Table lists 12 films that contain cobalt with density of states near the Fermi level, maximum atomic spin moment and work function, calculated with BLYP in SIESTA 5.4.2. Structures relaxed beforehand with PBEsol.

\begin{tabular}{lrrrrr}
\hline
crystal & crystal structure & film & DOS within 0.2 eV of the Fermi level (states/eV per atom) & max. spin moment of an atom (μB) & work function (eV) \\
\hline
Ti2Co(001) & I4/mmm & 9.5 Å & 1.407 & 0.0 & 2.966 \\
CoCu3(110) & Pmmm & 4.1 Å & 0.973 & 1.7 & 4.564 \\
CoAg(10-10) & R-3m & 5.4 Å & 1.178 & 1.8 & 4.034 \\
Co3Rh(311) & Cu3Au type & 4.3 Å & 1.266 & 1.9 & 4.168 \\
CoPd(001) & C2/m & 17.5 Å & 1.216 & 1.9 & 4.388 \\
CoNiPt2(110) & Pmmm & 6.4 Å & 1.315 & 2.0 & 4.736 \\
AlFe2Co(110) & P4/mmm & 7.7 Å & 0.972 & 2.4 & 4.024 \\
FeCo2NiB2(110) & Fmm2 & 5.4 Å & 0.786 & 2.7 & 4.129 \\
FeCoSi(110) & – & 8 Å, Fe at the surface & 0.876 & 2.7 & 4.080 \\
FeCoPt2(110) & Pmmm & 4.3 Å & 1.060 & 3.1 & 4.657 \\
MnCoSi(100) & Pnma & 8.4 Å & 0.782 & 3.5 & 3.316 \\
MnCoNiPd(110) & Pmm2 & 8.5 Å & 0.925 & 3.8 & 4.186 \\
\hline
\end{tabular}

Where the density of states near the Fermi level is higher, the maximum atomic spin moment is mostly smaller. CoNiPt2(110) and CoCu3(110) go against the trend. Density of states near the Fermi level: 1.315 states/eV per atom and 0.973 states/eV per atom. Maximum atomic spin moment: 2.0 μB and 1.7 μB, so the maximum atomic spin moment of CoNiPt2(110) is larger. One more deviation concerns FeCoPt2(110) and AlFe2Co(110). Of the two, FeCoPt2(110) has the higher density of states near the Fermi level, 1.060 states/eV per atom to 0.972 states/eV per atom. Its maximum atomic spin moment (3.1 μB) is nevertheless larger than that of AlFe2Co(110) (2.4 μB). The largest maximum atomic spin moment belongs to MnCoNiPd(110) (3.8 μB) and the smallest to Ti2Co(001) (0.0 μB).